### Table of shear modulus, linear thermal expansion coefficient at 300 K and entropy at 298 K for crystals that contain lanthanum

For each of the 10 crystals that contain lanthanum below, the shear modulus, linear thermal expansion coefficient at 300 K and entropy at 298 K were calculated with PET-OMAD-S, using UPET 0.3.1.

| crystal | shear modulus (GPa) | linear thermal expansion at 300 K (×10⁻⁶/K) | entropy at 298 K (J/(K·mol of atoms)) |
|---|---|---|---|
| K3La2YTe6 (C2/m) | 12.60 | 19.5 | 48 |
| LaTl3 (Cu3Au type) | 18.95 | 24.7 | 56 |
| La2PTe (P4/mmm) | 19.01 | 18.3 | 43 |
| LaNi2 (cubic Laves) | 28.06 | 16.0 | 39 |
| La3InN (Pm-3m) | 30.99 | 8.1 | 48 |
| LaScO3 (P-6m2) | 37.42 | 12.2 | 23 |
| LaAlGe (I4_1md) | 40.97 | 16.5 | 36 |
| LaCu2Si2 (Fmmm) | 63.66 | 11.5 | 32 |
| LaOs2Si2 (I4/mmm) | 76.52 | 7.1 | 31 |
| LaOF (R-3m) | 81.04 | 12.5 | 25 |

The shear modulus ranges from 12.60 GPa for K3La2YTe6 to 81.04 GPa for LaOF. There is a broad tendency for the entropy at 298 K to fall as the shear modulus rises, with some exceptions. The tendency does not hold for LaCu2Si2 and LaScO3. Although LaCu2Si2 has a higher shear modulus (63.66 GPa, against 37.42 GPa for LaScO3), its entropy at 298 K of 32 J/(K·mol of atoms) is higher than the 23 J/(K·mol of atoms) of LaScO3.